For 10 point defects in crystals that contain oxygen, the gap between filled and empty levels and distance to the site's neighbours were calculated with r2SCAN+D3(BJ)-ATM using the unnamed code, and the results are given below.

```
crystal    crystal structure                      defect  gap between filled and empty levels (eV)  mean distance to neighbours (Å)
La2MgGeO6                R-3  Al-doped, cell of 40 atoms                                       0.0                             1.90
ZnGa2O4               spinel   B-doped, cell of 56 atoms                                       0.0                             1.57
La3SbO3                 C2/m                    16.7% Ge                                       0.0                             3.78
GaInO3              P6_3/mmc                      25% Al                                       2.3                             1.89
HfO2                    Pbca                    6.25% Zr                                       4.5                             2.15
CdSnO3                  Pnma                    12.5% Bi                                       0.0                             2.18
ZrO2                  rutile  Bi-doped, cell of 24 atoms                                       0.0                             2.21
SnO2                  rutile                    12.5% Se                                       0.2                             2.48
Cu2PdO4               I4_1/a   N-doped, cell of 28 atoms                                       0.0                             1.90
Ba2In2O5                Ima2  Si-doped, cell of 36 atoms                                       0.0                             1.99
```

At 3.78 Å, La3SbO3 with 16.7% Ge showed the largest distance to the site's neighbours of the table. B-doped ZnGa2O4 showed the smallest distance to the site's neighbours, at 1.57 Å. No clear relation between gap between filled and empty levels and distance to the site's neighbours was seen in this table.